# Summary of maximum zone-centre phonon frequency without LO shift, Debye temperature and Young's modulus for crystals that contain gold

Below are the maximum zone-centre phonon frequency without LO shift, Debye temperature and Young's modulus of 8 crystals that contain gold. All values were calculated with r2SCAN in VASP 6.6.1.

| crystal | structure | max. phonon at Γ, no LO shift (cm⁻¹) | elastic Debye temperature (K) | Young's modulus (GPa) |
|---|---|---|---|---|
| SrAuO2 | P4/mmm | 549.27 | 320.4 | 128.64 |
| Cu3Au | Cu3Au type | 221.32 | 299.7 | 147.83 |
| AuRh3 | Cu3Au type | 207.36 | 336.9 | 233.20 |
| MgAu | CsCl type | 201.38 | 230.4 | 89.12 |
| NiAu2Sn | P4/mmm | 154.74 | 163.2 | 61.50 |
| InAu2 | I4/mmm | 148.60 | 119.0 | 37.21 |
| InAu3 | Cu3Au type | 130.83 | 122.2 | 41.62 |
| YAu | CsCl type | 100.04 | 219.0 | 95.47 |

Crystals with a higher Young's modulus mostly had a higher Debye temperature as well. This did not hold for Cu3Au and SrAuO2. Cu3Au had a higher Young's modulus (147.83 GPa, against 128.64 GPa for SrAuO2), and yet its Debye temperature was lower: 299.7 K against 320.4 K. The Debye temperature ranged from 119.0 K for InAu2 to 336.9 K for AuRh3.